### Band gaps for a set of crystals that contain oxygen

Using VASP 6.6.1 with r2SCAN, band gaps were computed for 11 crystals that contain oxygen, and these values make up the table below. All geometries come from an earlier relaxation with PBE. The mean atomic mass is not a calculated result: it follows directly from the formula.

| crystal | structure | band gap (eV) | mean atomic mass (u) |
|---|---|---|---|
| NaCuO | I4/mmm | 1.581 | 34.2 |
| YSc3O6 | R3 | 4.864 | 32.0 |
| TiSiO4 | P2 | 4.346 | 23.3 |
| Na2SeO | P-6m2 | 0.661 | 35.2 |
| TiSiO4 | Pnc2 | 2.625 | 23.3 |
| TiMn2SnO6 | R3 | 1.266 | 37.2 |
| IrBiO3 | P4mm | 0.000 | 89.8 |
| Ti3GeO8 | C2 | 3.883 | 28.7 |
| HfTi2PbO6 | R32 | 0.000 | 57.7 |
| Re2MoO9 | I4/mmm | 0.000 | 51.0 |
| Ba2VInO6 | P4/mmm | 0.000 | 53.6 |

Next, set band gap against mean atomic mass. On the whole, the crystals with a larger band gap are those with a lower mean atomic mass. YSc3O6 runs against this trend. Its band gap is larger than that of TiSiO4 (Pnc2) (4.864 eV against 2.625 eV), yet its mean atomic mass is higher (32.0 u against 23.3 u).